# Mean nearest-neighbour distance and bulk modulus of crystals that contain platinum

This table holds calculated mean nearest-neighbour distance and bulk modulus for 7 crystals that contain platinum. The method was SevenNet-0, and the program was SevenNet.

| crystal | structure | mean nearest-neighbour distance (Å) | bulk modulus (GPa) |
|---|---|---|---|
| CaPt3PbO8 | R3m | 2.10 | 117 |
| K2PtC2 | P-3m1 | 2.12 | 31 |
| CoNiPt2Si4 | Pm | 2.34 | 170 |
| NiPt5Si5Ge | Pm | 2.43 | 123 |
| ZrPtRuSi2 | I-4m2 | 2.49 | 185 |
| Fe5CoCuPt | P4/mmm | 2.55 | 177 |
| Fe2Ni2AuPt3 | Pmm2 | 2.59 | 177 |

Crystals with a larger mean nearest-neighbour distance mostly have a higher bulk modulus as well. An exception is Fe2Ni2AuPt3. Its mean nearest-neighbour distance, 2.59 Å, is larger than that of ZrPtRuSi2, 2.49 Å, but its bulk modulus, 177 GPa, is lower than the 185 GPa of ZrPtRuSi2. Bulk modulus ranges from 31 GPa for K2PtC2 to 185 GPa for ZrPtRuSi2.